The formation energy and Fermi velocity of crystals of three elements

In this section we look at 12 crystals of three elements, whose formation energy and Fermi velocity were calculated with PBE+D3(BJ) in the unnamed code and are given in the table below.

| crystal | structure | formation energy (eV/atom) | mean Fermi velocity (×10⁵ m/s) |
|---|---|---|---|
| MgSiN2 | P-6m2 | 0.418 | 1.724 |
| SiPbAs2 | R3m | 0.154 | 3.691 |
| AlAgTe2 | Amm2 | −0.095 | 9.097 |
| Zn2BiBr | R3m | −0.102 | 3.943 |
| AuBiO2 | P4mm | −0.345 | 6.224 |
| TaAsBr | R3m | −0.397 | 2.091 |
| NaAlTe2 | Amm2 | −0.440 | 6.179 |
| KAlTe2 | Amm2 | −0.466 | 5.964 |
| LiAlTe2 | Amm2 | −0.478 | 6.492 |
| GaCuO2 | P4mm | −0.714 | 5.200 |
| GaCuO2 | I4mm | −0.798 | 3.548 |
| ZrTeSe | R3m | −0.987 | 2.204 |

Of the crystals in the table, AlAgTe2 has the highest Fermi velocity, 9.097 ×10⁵ m/s, and MgSiN2 the lowest, 1.724 ×10⁵ m/s. For these crystals, knowing the Fermi velocity tells us little about the formation energy, since the two are not clearly related here. If we separate out the 4 crystals that contain aluminium, their mean Fermi velocity comes to 6.933 ×10⁵ m/s, compared with 3.578 ×10⁵ m/s for the others. Consider LiAlTe2 6.492 ×10⁵ m/s, NaAlTe2 6.179 ×10⁵ m/s, KAlTe2 5.964 ×10⁵ m/s. Here one element moves down its group of the periodic table, and the Fermi velocity drops steadily from one member to the next.